Table of density of states near the Fermi level, surface energy, mean nearest-neighbour distance and work function for films with (10-10) faces

For 6 films with (10-10) faces, density of states near the Fermi level, surface energy, mean nearest-neighbour distance and work function were computed at the r2SCAN level with the unnamed plane-wave code, as listed below.

| crystal | crystal structure | film | DOS within 0.2 eV of the Fermi level (states/eV per atom) | surface energy (J/m²) | mean nearest-neighbour distance (Å) | work function (eV) |
|---|---|---|---|---|---|---|
| YMgAg(10-10) | P-62m | 19.6 Å | 0.9 | 1.240 | 2.91 | 3.208 |
| ScAgGe(10-10) | P-62m | 3.9 Å | 0.8 | 1.434 | 2.66 | 3.960 |
| ThGaRh(10-10) | P-62m | 18.4 Å | 0.6 | 1.516 | 2.75 | 2.853 |
| Nb2AlC(10-10) | P6_3/mmc | 8.0 Å | 0.6 | 2.930 | 2.29 | 4.203 |
| Y2CO(10-10) | R-3m | 4.0 Å | 0.4 | 1.858 | 2.18 | 3.225 |
| WB3(10-10) | R-3m | 7.5 Å | 0.3 | 3.707 | 1.82 | 5.519 |

The mean nearest-neighbour distance ranges from 1.82 Å for WB3(10-10) to 2.91 Å for YMgAg(10-10). The density of states near the Fermi level and the mean nearest-neighbour distance tend to increase together across the table. ScAgGe(10-10) and ThGaRh(10-10) go against this: ScAgGe(10-10) has the higher density of states near the Fermi level (0.8 states/eV per atom against 0.6 states/eV per atom), yet its mean nearest-neighbour distance is smaller, 2.66 Å against 2.75 Å.